### Crystals of three elements: minimum direct gaps

For 8 crystals of three elements, minimum direct gaps were calculated with r2SCAN using VASP 6.6.1. The results are listed below. The calculations used structures previously relaxed with LDA. Unlike the other columns, mean atomic mass follows from the formula alone.

| crystal | minimum direct gap (eV) | mean atomic mass (u) |
|---|---|---|
| TiWO5 (I4mm) | 1.09 | 44.5 |
| MgSn2O4 (C2/m) | 1.39 | 46.5 |
| NaSnP (P6_3mc) | 1.90 | 57.6 |
| Ge5SnN8 (I-4) | 2.15 | 42.4 |
| YTaO4 (I-4m2) | 3.60 | 55.6 |
| LiNbO3 (R3c) | 3.92 | 29.6 |
| SiGeO4 (Pmn2_1) | 4.02 | 27.5 |
| Li2SO3 (Cc) | 5.47 | 15.7 |

At the top of the minimum direct gap range is Li2SO3 with 5.47 eV. At the bottom is TiWO5 with 1.09 eV. The table shows a tendency for mean atomic mass to be lower where minimum direct gap is larger.

NaSnP and TiWO5 run against this tendency. NaSnP has the larger minimum direct gap, 1.90 eV against 1.09 eV, yet its mean atomic mass is higher: 57.6 u against 44.5 u. The 3 entries that contain tin have an average minimum direct gap of 1.81 eV, compared with 3.62 eV for all other entries.